Results for crystals that contain phosphorus: mean nearest-neighbour distance and effective hole mass

We consider 14 crystals that contain phosphorus. Their mean nearest-neighbour distance and effective hole mass were computed in GPAW at the PBEsol+D3 level and are listed below. The mean atomic mass depends only on the formula. It is therefore not an outcome of the calculations.

```
crystal            mean nearest-neighbour distance (Å)  hole mass (mₑ)  mean atomic mass (u)
AlP (zinc blende)                                2.360            0.35                    29
GaBP2 (Cm)                                       2.063            0.34                    36
Al3AsP2 (P3m1)                                   2.373            0.31                    36
Ga2BP3 (Cmc2_1)                                  2.096            0.29                    41
Al2PBr (R3m)                                     2.478            0.35                    41
AlGa3P4 (P3m1)                                   2.361            0.28                    45
Al2GaAs2P (P3m1)                                 2.405            0.20                    51
CsNa2P (Heusler)                                 3.235            0.29                    52
Ga3AsP2 (Cm)                                     2.376            0.19                    58
Ga3AsP2 (P3m1)                                   2.375            0.16                    58
AlGa2As2P (Imm2)                                 2.395            0.18                    58
Ga2AsP (P3m1)                                    2.389            0.16                    61
GaIn2P3 (Imm2)                                   2.419            0.16                    65
AlIn2Sb2P (I-4m2)                                2.607            0.08                    89
```

On the whole, the effective hole mass is smaller where the mean atomic mass is higher. This is a tendency, not a law. Al2PBr is an exception. Its mean atomic mass is higher than that of Al3AsP2 (41 u against 36 u). Yet its effective hole mass, 0.35 mₑ, is larger than that of Al3AsP2, 0.31 mₑ.